Elemental crystals: estimated Vickers hardness, transverse speed of sound, elastic constant C44 and longitudinal speed of sound

Using UPET and PET-OMat-S, we calculated the estimated Vickers hardness, transverse speed of sound, elastic constant C44 and longitudinal speed of sound of 6 elemental crystals, and the table that follows lists them for each crystal.

```
crystal	structure	estimated Vickers hardness (GPa)	transverse speed of sound (km/s)	C44 (GPa)	longitudinal speed of sound (km/s)
Sn	diamond	3	1.812	24	3.271
Si	Ia-3	8	4.485	49	7.706
Ge	diamond	6	2.890	52	4.710
Si	diamond	9	5.110	72	8.523
C	R-3	71	11.582	452	16.701
C	diamond	74	11.878	539	17.593
```

The ranking by estimated Vickers hardness matches the ranking by longitudinal speed of sound exactly, for every crystal in the table. The estimated Vickers hardness ranges from 3 GPa for Sn up to 74 GPa for C (diamond).